# Mean nearest-neighbour distance and bulk modulus across crystals that contain phosphorus

Below, 8 crystals that contain phosphorus are compared by their mean nearest-neighbour distance and bulk modulus. Every entry is a calculated result, obtained with PET-MAD-S 1.6 in UPET.

| crystal | structure | mean nearest-neighbour distance (Å) | bulk modulus (GPa) |
|---|---|---|---|
| In4PN3 | P-43m | 2.236 | 112 |
| Al5In3P8 | P3m1 | 2.412 | 75 |
| Al3InSb2P2 | Fmm2 | 2.495 | 61 |
| Ga2In3SbAsP3 | Pm | 2.509 | 60 |
| In6AsP5 | Cm | 2.561 | 63 |
| In6AsP5 | C222 | 2.564 | 63 |
| Sc2PBr3 | P4/mmm | 2.662 | 61 |
| NaSnP | P6_3mc | 2.715 | 37 |

- The mean nearest-neighbour distance ranges from 2.236 Å for In4PN3 to 2.715 Å for NaSnP.
- The table shows a tendency for the mean nearest-neighbour distance to decrease as the bulk modulus increases.
- In6AsP5 (Cm) and Al3InSb2P2 run against this tendency. In6AsP5 (Cm) has the higher bulk modulus (63 GPa against 61 GPa), yet its mean nearest-neighbour distance is larger (2.561 Å against 2.495 Å).